# Calculated values: volume per atom, heat capacity at 300 K and basal-plane thermal expansion coefficient at 300 K of crystals of the NiAs type

All values in the table were calculated with PBEsol in Quantum ESPRESSO and give the volume per atom, heat capacity at 300 K and basal-plane thermal expansion coefficient at 300 K of 9 crystals of the NiAs type.

```
crystal  volume per atom (Å³)  isobaric heat capacity at 300 K (J/(K·mol of atoms))  basal-plane thermal expansion coefficient at 300 K (×10⁻⁶/K)
NbN                      10.4                                                    19                                                          6.19
VP                       12.9                                                    21                                                          9.47
TiS                      14.3                                                    22                                                         13.45
AlRh                     13.8                                                    23                                                         13.24
AlRu                     13.7                                                    24                                                          9.31
CdS                      20.1                                                    25                                                         16.33
PdSb                     20.2                                                    25                                                         11.75
NiTe                     17.9                                                    25                                                         12.51
PdTe                     21.2                                                    25                                                         11.92
```

PdTe has the largest volume per atom in the table (21.2 Å³), and NbN has the smallest volume per atom (10.4 Å³). Crystals with a larger volume per atom tend to have a higher heat capacity at 300 K. One exception is TiS, whose volume per atom (14.3 Å³) is larger than that of AlRu (13.7 Å³) while its heat capacity at 300 K (22 J/(K·mol of atoms)) is lower than that of AlRu (24 J/(K·mol of atoms)).